**Calculated band gap and ionisation energy of films that contain gallium**

Calculated band gap and ionisation energy for 20 films that contain gallium. Method: HSE06@PBE. Code: GPAW. Before these runs, all structures were relaxed with PBE.

```
crystal               crystal structure    film  band gap (eV)  ionisation energy (eV)
Ca4LiGaAs4(010)                      Cm   4.2 Å            1.7                     4.9
GaAlSb2(010)                         Cm   6.6 Å            0.6                     5.0
AlGa2In3As3P3(10-10)               P31m  18.5 Å            1.3                     5.1
AlGaSbAs(010)                        Cm   8.4 Å            1.5                     5.2
Ga3AlAs4(010)                        Cm   8.2 Å            1.7                     5.4
LiGaAsI(11-20)                      R3m  10.4 Å            1.7                     5.5
Ga5SbP4(100)                       Imm2   8.0 Å            1.8                     5.6
GaBPN(11-20)                        R3m   8.0 Å            1.7                     5.7
Ga2InP3(110)                     Cmc2_1  11.7 Å            2.2                     5.7
GaInAsP(11-20)                      R3m   4.1 Å            2.4                     5.7
Ga5AsP4(100)                       Imm2   5.9 Å            1.1                     5.7
AlGa3AsP3(010)                       Cm   7.9 Å            2.0                     5.8
GaAlAs2(11-20)                      R3m   4.1 Å            2.4                     5.8
Al2Ga3AsP4(100)                    Imm2   7.9 Å            2.0                     5.9
AlGa2P3(11-20)                     P3m1   5.8 Å            1.2                     6.0
Ga3InN4(010)                         Cm   6.6 Å            2.2                     6.4
GaAlN2(010)                      Pmc2_1   5.5 Å            3.3                     6.6
Ga2S3(010)                           Cc   6.6 Å            3.0                     6.8
Ga2O3(10-11)                       R-3c   8.4 Å            3.4                     8.7
NbGaO4(100)                        Cmmm   6.5 Å            3.7                     8.9
```

For ionisation energy, NbGaO4(100) is at the top with 8.9 eV and Ca4LiGaAs4(010) at the bottom with 4.9 eV. Crystals with a higher ionisation energy mostly have a larger band gap too. Not without exceptions. Compare AlGa2P3(11-20) and Ga5SbP4(100). AlGa2P3(11-20) has the higher ionisation energy, 6.0 eV against 5.6 eV. But its band gap is smaller, 1.2 eV against 1.8 eV. Same for Ga5AsP4(100) and Ca4LiGaAs4(010). Ga5AsP4(100) has the higher ionisation energy, 5.7 eV against 4.9 eV. Its band gap of 1.1 eV is still smaller than the 1.7 eV of Ca4LiGaAs4(010). Split the table. The 10 crystals that contain arsenic have a mean ionisation energy of 5.5 eV. The remaining ones have 6.5 eV.